For 15 crystals that contain arsenic I calculated the Poisson's ratio, Young's modulus, Debye temperature and formation energy with PET-MAD-S 1.6, using UPET, and the following table sets out the results.

| crystal | structure | Poisson's ratio | Young's modulus (GPa) | elastic Debye temperature (K) | formation energy (eV/atom) |
|---|---|---|---|---|---|
| In6Sb2As2PN | Cm | 0.3133 | 63.8 | 228.0 | -0.16 |
| In4AsP2N | P-42m | 0.3276 | 77.9 | 271.6 | -0.20 |
| Ga2In2Sb3As | Pm | 0.2754 | 64.2 | 226.5 | -0.26 |
| WMoAs2P2 | Cm | 0.2180 | 257.0 | 460.6 | -0.29 |
| AlGaIn2Sb2As2 | P-4m2 | 0.2784 | 70.0 | 248.4 | -0.31 |
| In6SbAs3P2 | Cm | 0.3022 | 67.1 | 239.4 | -0.33 |
| AlGaIn2SbAs3 | Pmm2 | 0.2748 | 76.5 | 266.1 | -0.38 |
| AlGaInAs3 | Cm | 0.2672 | 87.7 | 303.0 | -0.47 |
| AlGaAsN | Pmm2 | 0.2672 | 150.1 | 461.2 | -0.47 |
| Al4SbAsP2 | Cm | 0.2601 | 96.0 | 395.5 | -0.53 |
| Al4GaAs5 | I-4 | 0.2516 | 100.0 | 367.8 | -0.58 |
| Al5As2P3 | R3m | 0.2529 | 110.9 | 463.1 | -0.68 |
| TaNbAsN | Cm | 0.2290 | 351.3 | 498.5 | -0.81 |
| K6NbAsSe8 | R3 | 0.3397 | 16.1 | 140.8 | -1.16 |
| Ba2Cd2BiAsF2 | P4mm | 0.2713 | 56.4 | 204.7 | -2.03 |

On the whole, crystals with a higher Young's modulus also have a higher Debye temperature, though the rule is not strict. Compare WMoAs2P2 and Al5As2P3. The Young's modulus is 257.0 GPa for WMoAs2P2 and 110.9 GPa for Al5As2P3, the Debye temperature 460.6 K and 463.1 K. Here the crystal with the higher Young's modulus has the lower Debye temperature, contrary to the trend. At one end of the range in Debye temperature stands TaNbAsN with 498.5 K, at the other K6NbAsSe8 with 140.8 K.